### Table of mean nearest-neighbour distance and surface energy for films with (110) faces

This section reports calculated values of the mean nearest-neighbour distance and surface energy for 7 films with (110) faces. All calculations were carried out in SevenNet 0.13.0 at the SevenNet-l3i5+D3(BJ) level.

```
crystal        crystal structure    film  mean nearest-neighbour distance (Å)  surface energy (J/m²)
InAs(110)            zinc blende   4.3 Å                               2.6430                  0.560
TiO2(110)                   Pbcn   7.0 Å                               1.8334                  1.143
MgSiAs2(110)               I-42d   8.4 Å                               2.3964                  0.850
AlP(110)             zinc blende  11.7 Å                               2.3390                  1.147
AlAgS2(110)                I-42d   9.9 Å                               2.2948                  0.704
SrCl2(110)              fluorite  12.2 Å                               2.9634                  0.391
In2Si2O7(110)               C2/m   5.2 Å                               1.7321                  1.074
```

In general, the surface energy is lower where the mean nearest-neighbour distance is larger. The trend does not hold for all pairs. The mean nearest-neighbour distance of AlP(110) is larger than that of In2Si2O7(110) (2.3390 Å against 1.7321 Å), but its surface energy is higher (1.147 J/m² against 1.074 J/m²). Although the mean nearest-neighbour distance of AlP(110) (2.3390 Å) is close to that of AlAgS2(110) (2.2948 Å), the two differ clearly in surface energy, with 1.147 J/m² against 0.704 J/m².